We ran PBEsol calculations in the unnamed code for 10 crystals that contain strontium. The table gives the resulting elastic constant C33 and electron mean free path at 300 K for each of them.

| crystal | structure | C33 (GPa) | electron mean free path at 300 K (nm) |
|---|---|---|---|
| SrCdGe | P-6m2 | 50.87 | 4 |
| SrCdSi | P-6m2 | 60.14 | 5 |
| Sr2NiCuSb2 | P-6m2 | 73.77 | 10 |
| SrMg2InSn | I4mm | 88.09 | 17 |
| Sr2NiCuAs2 | P-6m2 | 98.43 | 10 |
| SrGa3Pt | I4mm | 131.92 | 7 |
| SrCuPdGe2 | I-4m2 | 132.04 | 5 |
| SrZnCuGe2 | I-4m2 | 134.02 | 12 |
| SrAgO2 | P4/mmm | 138.20 | 18 |
| KSrNb2O6 | P4/mmm | 401.58 | 18 |

The highest elastic constant C33 belongs to KSrNb2O6 and the lowest elastic constant C33 to SrCdGe, with 401.58 GPa and 50.87 GPa respectively. The elastic constant C33 and the electron mean free path at 300 K follow each other fairly well. A higher elastic constant C33 usually means a longer electron mean free path at 300 K. Compare SrCuPdGe2 with Sr2NiCuSb2: the elastic constant C33 is higher for SrCuPdGe2 (132.04 GPa against 73.77 GPa), while the electron mean free path at 300 K is shorter (5 nm against 10 nm). SrGa3Pt does not follow the tendency either. Its elastic constant C33 of 131.92 GPa is higher than the 88.09 GPa of SrMg2InSn, while its electron mean free path at 300 K of 7 nm is shorter than that of SrMg2InSn, which is 17 nm. A nearly equal elastic constant C33, 132.04 GPa for SrCuPdGe2 and 134.02 GPa for SrZnCuGe2, does not mean a similar electron mean free path at 300 K: here it is 5 nm against 12 nm.